A table of formation energy, transverse speed of sound, minimum optical phonon frequency and elastic constant C12 for crystals that contain titanium

Each of the 13 crystals that contain titanium in this table has its formation energy, transverse speed of sound, minimum optical phonon frequency and elastic constant C12 from an r2SCAN calculation run in the unnamed plane-wave code.

```
crystal             formation energy (eV/atom)  transverse speed of sound (km/s)  min. optical phonon at Γ (cm⁻¹)  C12 (GPa)
Ti2Ni3S2 (R-3m)                         -0.507                              3.14                           -98.20         90
Zr2TiNbN4 (P-6m2)                       -1.688                              4.56                           111.09        163
Ti2Pt2SiGe (P-4m2)                      -1.022                              2.77                           114.83         95
ZrHfTi2N4 (I-4m2)                       -1.887                              4.61                           121.29        130
TiNb2CN2 (P-6m2)                        -1.065                              4.75                           135.03        189
Ti3CdC (Pm-3m)                          -0.550                              4.31                           162.49         69
HfTi2N3 (I4/mmm)                        -1.913                              4.62                           162.67        203
Ti2NbPt (Heusler)                       -0.577                              2.55                           165.70        124
HfTiC2 (I4_1/amd)                       -1.035                              4.51                           172.01        114
Ti2CrPt (Heusler)                       -0.523                              2.85                           205.86        120
TiMo2 (I4/mmm)                          -0.154                              3.28                           220.76         96
TiNbB (P3m1)                            -0.291                              3.47                           223.84         72
TiH2 (I4/mmm)                           -0.550                              2.50                          1086.24        108
```

Ti3CdC has the lowest elastic constant C12 in the set, 69 GPa, while that of HfTi2N3 is the highest, at 203 GPa. Sorting the table by formation energy reveals a broad trend: crystals with a higher formation energy mostly have a lower elastic constant C12. The rule does not hold for every pair. Ti2CrPt has a higher formation energy than Ti2Pt2SiGe (-0.523 eV/atom against -1.022 eV/atom), yet a higher elastic constant C12 (120 GPa against 95 GPa). Where the table lists a frequency below zero, the frequency is in fact imaginary. The structure in this form is therefore not stable.